For 7 crystals of the WC type, the table gives the lattice parameter a and density as we calculate them with CHGNet 0.3.0, using the chgnet package. Unlike the other columns, the mean atomic mass follows directly from the formula.

```
crystal  mean atomic mass (u)   a (Å)  density (g/cm³)
CoAg                       83  2.7359            9.330
NbN                        53  2.9785            7.986
TiCo                       53  2.8524            6.391
NbP                        62  3.3564            6.364
NbAs                       84  3.4696            7.778
CuRh                       83  2.6841           10.423
PtIr                      194  2.7915           21.303
```

NbAs has the largest lattice parameter a in the table, 3.4696 Å, and CuRh has the smallest lattice parameter a, 2.6841 Å. Sorting the rows by density shows that the lattice parameter a mostly drops along the way, so a higher density tends to mean a smaller lattice parameter a. NbN and TiCo go against this tendency. The density of NbN is higher (7.986 g/cm³ against 6.391 g/cm³), yet its lattice parameter a is larger (2.9785 Å against 2.8524 Å). Among the crystals that contain niobium, 3 in all, the mean lattice parameter a is 3.2682 Å. For the rest it is 2.7660 Å. The series NbN 2.9785 Å, NbP 3.3564 Å, NbAs 3.4696 Å replaces one element by the next one down the group, and each step raises the lattice parameter a.